Point defects in crystals that contain nitrogen: distance to the site's neighbours, maximum gap near the Fermi level and change in volume per atom

The table below lists the distance to the site's neighbours, maximum gap near the Fermi level and change in volume per atom of 14 point defects in crystals that contain nitrogen, all calculated with PBEsol in the unnamed code.

```
crystal,crystal structure,defect,mean distance to neighbours (Å),max. gap near the Fermi level (eV),change in volume (%)
GaN,wurtzite,12.5% Si,1.794,1.9,-0.3
Ge3N4,P31c,"B-doped, cell of 28 atoms",1.602,2.4,-4.2
AlN,wurtzite,"Nb-doped, cell of 48 atoms",2.084,2.9,1.3
ScInN2,R-3m,"25% Ti, +1.6% biaxial strain in the (0001) plane",2.222,0.8,-1.7
TaNO,P2_1/c,"Zr-doped, cell of 24 atoms",2.167,1.9,1.4
Ba3ZnN2O,P4/mmm,"P-doped, cell of 28 atoms",2.107,0.6,3.9
Li3N,P6/mmm,"C-doped, cell of 32 atoms",2.113,0.5,2.6
AlAsN2O,Cc,"Hg-doped, cell of 30 atoms",2.187,2.4,2.4
YAl2N3,P2_1/m,"O-doped, cell of 24 atoms",2.261,1.4,-1.2
GaInN2,Cm,"Sn-doped, cell of 36 atoms",2.101,0.2,2.2
NiCN2,Cmcm,"O-doped, cell of 32 atoms",1.215,0.3,0.9
Hf3N4,I-43d,"Pt-doped, cell of 28 atoms",2.322,0.3,1.4
ScAlN2,P3m1,"O-doped, cell of 36 atoms",1.999,3.1,-0.1
YSc2Ga2N5,R-3m,"Al-doped, cell of 30 atoms",2.130,0.8,-0.6
```

There is no clear pattern linking the maximum gap near the Fermi level to the distance to the site's neighbours in these data.